This table holds calculated Debye temperature, maximum zone-centre phonon frequency without LO shift and longitudinal speed of sound for 7 crystals of three elements. I ran the calculations in SevenNet at the SevenNet-0 level. The mean atomic mass in the table is not a calculated result. It follows from the formula.

```
crystal	structure	elastic Debye temperature (K)	max. phonon at Γ, no LO shift (cm⁻¹)	mean atomic mass (u)	longitudinal speed of sound (km/s)
Ta5MoC6	C2/m	427.96	600.3	89.40	5.89
Ca3ZnS4	Pm-3m	388.35	265.4	39.23	5.99
Al4GeO8	C2/m	730.25	841.7	23.73	8.55
TiTaO4	I-4m2	339.58	507.5	48.80	5.48
FeCo3Ni4	P2/m	385.94	286.7	58.43	5.28
ZrNiSn	P-62m	221.95	195.2	89.54	4.37
Al4SiO8	C2/m	825.01	890.3	20.31	9.45
```

The maximum zone-centre phonon frequency without LO shift ranges from 195.2 cm⁻¹ for ZrNiSn to 890.3 cm⁻¹ for Al4SiO8. In most pairs of crystals, the one with the higher maximum zone-centre phonon frequency without LO shift also has the higher Debye temperature. I note TiTaO4 and Ca3ZnS4 as one departure from the rule. The maximum zone-centre phonon frequency without LO shift of TiTaO4 (507.5 cm⁻¹) is higher than that of Ca3ZnS4 (265.4 cm⁻¹), and still its Debye temperature, 339.58 K, is lower than 388.35 K. Separating out the 3 crystals that contain oxygen gives a mean maximum zone-centre phonon frequency without LO shift of 746.5 cm⁻¹ for them and 336.9 cm⁻¹ for the rest.